Here we collect 19 crystals that contain cobalt. For each, the formation energy, maximum atomic spin moment and volume per atom were calculated with PBE, using VASP.

| crystal | formation energy (eV/atom) | max. spin moment of an atom (μB) | volume per atom (Å³) |
|---|---|---|---|
| Co4SnP8 (I4_1/a) | -0.102 | 0.0 | 15.4 |
| V2CoC2 (Pnnm) | -0.110 | 0.0 | 8.9 |
| Y4Ga16Co3 (P4/mmm) | -0.513 | 0.0 | 17.6 |
| LaAl3Co2 (Cmcm) | -0.498 | 0.0 | 17.0 |
| V5Fe3CoSb4 (R3m) | -0.114 | 0.0 | 15.7 |
| ScHfCo2 (P4/mmm) | -0.406 | 0.8 | 15.6 |
| Hf9Mn6In14Co (Fm-3m) | -0.078 | 0.9 | 20.0 |
| Zr4Fe6CoSi6 (Im-3m) | -0.662 | 1.0 | 13.8 |
| TiCo4Mo (P-6m2) | -0.134 | 1.0 | 12.2 |
| TaAl4Co2Mo (Pmm2) | -0.144 | 1.1 | 14.4 |
| CoNiCu2 (Pmm2) | 0.054 | 1.7 | 11.4 |
| CoNi2Pd3 (Fd-3m) | 0.006 | 1.9 | 13.3 |
| CoSb2O4 (P4_2/mbc) | -1.137 | 2.6 | 15.7 |
| FeCo4Ni3 (P-4m2) | -0.015 | 2.7 | 11.0 |
| MnCoBi2Sb2 (Pm) | 0.050 | 2.8 | 23.1 |
| Fe3Co2Ni (P2/m) | -0.017 | 2.8 | 11.5 |
| FeCoNi8PdPt (Pm) | -0.026 | 2.9 | 11.8 |
| MnCoBi3Sb (Pm) | 0.116 | 3.0 | 24.1 |
| Fe3CoNi5Pd3 (Pmm2) | -0.048 | 3.0 | 12.3 |

In this table, the volume per atom and the formation energy show no clear relation to each other. Averaged over the 3 crystals that contain manganese, the volume per atom is 22.4 Å³, compared with 13.6 Å³ for the remaining crystals. The volume per atom of Co4SnP8 (15.4 Å³) is close to that of CoSb2O4 (15.7 Å³). Their formation energy, however, is quite different, -0.102 eV/atom for Co4SnP8 and -1.137 eV/atom for CoSb2O4.